For 7 crystals that contain titanium, the densities of states near the Fermi level given here come from HSE06 calculations run in the unnamed code. The geometries were relaxed with r2SCAN prior to these calculations. Mean atomic masses are taken from the formulas, not from the calculations.

| crystal | structure | DOS within 0.2 eV of the Fermi level (states/eV per atom) | mean atomic mass (u) |
|---|---|---|---|
| Ti3Pd2 | I4/mmm | 0.76 | 71.29 |
| TiV2C2 | R-3m | 0.24 | 34.75 |
| Ti3Mo5 | Im-3m | 1.19 | 77.92 |
| TiAlCu | Imma | 0.35 | 46.13 |
| Ti4AlInC2 | P-6m2 | 0.23 | 44.66 |
| Hf2TiMoN2 | Amm2 | 0.33 | 88.14 |
| HfTi3N4 | Pmmm | 0.29 | 47.26 |

The density of states near the Fermi level of Ti3Mo5, 1.19 states/eV per atom, is the highest density of states near the Fermi level listed, while that of Ti4AlInC2, 0.23 states/eV per atom, is the lowest density of states near the Fermi level. Where the density of states near the Fermi level is higher, the mean atomic mass is mostly higher too. Compare Ti3Pd2 with Hf2TiMoN2: the density of states near the Fermi level is 0.76 states/eV per atom against 0.33 states/eV per atom, while the mean atomic mass is 71.29 u against 88.14 u, so the mean atomic mass of Ti3Pd2 is lower despite its higher density of states near the Fermi level.